Crystals that contain carbon compared by formation energies

For 16 crystals that contain carbon, the formation energies were calculated with GPAW at the PBE level and are given in the table. The mean atomic mass is not a result of the calculations. It follows directly from the chemical formula.

```
crystal,structure,formation energy (eV/atom),mean atomic mass (u)
Si3Sn5C4,Pm,0.60,60.5
Ba6TeCN2,P-6m2,-0.19,99.2
Ti3SiC2,P6_3/mmc,-0.87,32.6
Si5GeC4,I-4,0.05,26.1
Si7GeSn2C2,Cm,0.43,44.2
CaC2,Cmcm,-0.06,21.4
Si5GeC6,P3m1,-0.13,23.8
Si5C7,P3m1,0.45,18.7
Ta2NbSi9C12,P31m,-0.03,35.5
HfMoCN,P-3m1,-0.43,75.1
GeTe4C,C2,0.51,99.2
Ge3SnC4,R-3m,0.63,48.1
Si2Ge3C3,P3m1,0.43,38.8
SrLi4TeC,R3m,-0.20,36.4
Zr3Ti2VC6,C2/m,-0.78,41.0
Si2Ge3C7,Cm,0.72,29.8
```

Comparing the formation energy with the mean atomic mass for these crystals gives no clear relation. Of the crystals in the table, 3 contain tin. Their mean formation energy is 0.55 eV/atom, while that of the others is −0.04 eV/atom. With 0.72 eV/atom, Si2Ge3C7 has the highest formation energy in the table, while Ti3SiC2 has the lowest, −0.87 eV/atom.